**Results for films with (100) faces: mean nearest-neighbour distance and surface energy**

LAMMPS was used to calculate mean nearest-neighbour distance and surface energy at the rigid-ion Morse level for 10 films with (100) faces, and the table reports the values obtained.

```
crystal         crystal structure    film  mean nearest-neighbour distance (Å)  surface energy (J/m²)
Li2SnO3(100)               Cmc2_1   5.0 Å                                1.903                    0.7
Sr2TiO4(100)               I4/mmm   9.7 Å                                2.112                    1.1
Zr2SiSnO8(100)              I-4m2  10.2 Å                                1.813                    1.3
Sr2ZrTiO6(100)               I4/m  11.2 Å                                2.067                    1.7
Sr2ZrSnO6(100)             P4/mbm   8.7 Å                                2.122                    1.8
ZrGeO4(100)                 I-4m2   7.6 Å                                1.872                    1.8
Si3GeO8(100)                 Cmmm   9.1 Å                                1.735                    2.0
ZrO2(100)                  Pca2_1   5.2 Å                                2.028                    2.4
Mg2ZnO3(100)               P2_1/m  10.2 Å                                1.993                    2.7
Mg4ZnO5(100)                 C2/m  12.9 Å                                2.020                    2.9
```

Mean nearest-neighbour distance ranges from 1.735 Å for Si3GeO8(100) to 2.122 Å for Sr2ZrSnO6(100). In this set of crystals, mean nearest-neighbour distance shows no clear dependence on surface energy.